We calculated the Fermi velocity, Young's modulus, volume per atom and Poisson's ratio of 6 elemental crystals at the LDA level with CP2K. The values are listed in the table below.

| crystal | structure | mean Fermi velocity (×10⁵ m/s) | Young's modulus (GPa) | volume per atom (Å³) | Poisson's ratio |
|---|---|---|---|---|---|
| Cr | bcc | 5.611 | 356.0 | 10.822 | 0.31 |
| Co | hcp | 3.954 | 329.2 | 10.121 | 0.29 |
| Ag | hcp | 13.017 | 106.2 | 16.364 | 0.37 |
| Si | Pm-3m | 13.354 | 83.1 | 15.581 | 0.37 |
| Fe | bcc | 4.210 | 284.4 | 10.610 | 0.31 |
| Ge | Pm-3m | 14.605 | 75.8 | 18.460 | 0.34 |

In most cases, a crystal whose Poisson's ratio is higher also has a Fermi velocity that is higher. Ag and Ge depart from this trend: Ag has the higher Poisson's ratio (0.37 against 0.34), yet its Fermi velocity is lower (13.017 ×10⁵ m/s against 14.605 ×10⁵ m/s). As is typical of LDA, the calculated volumes are expected to be a little too small and the densities correspondingly a little too high.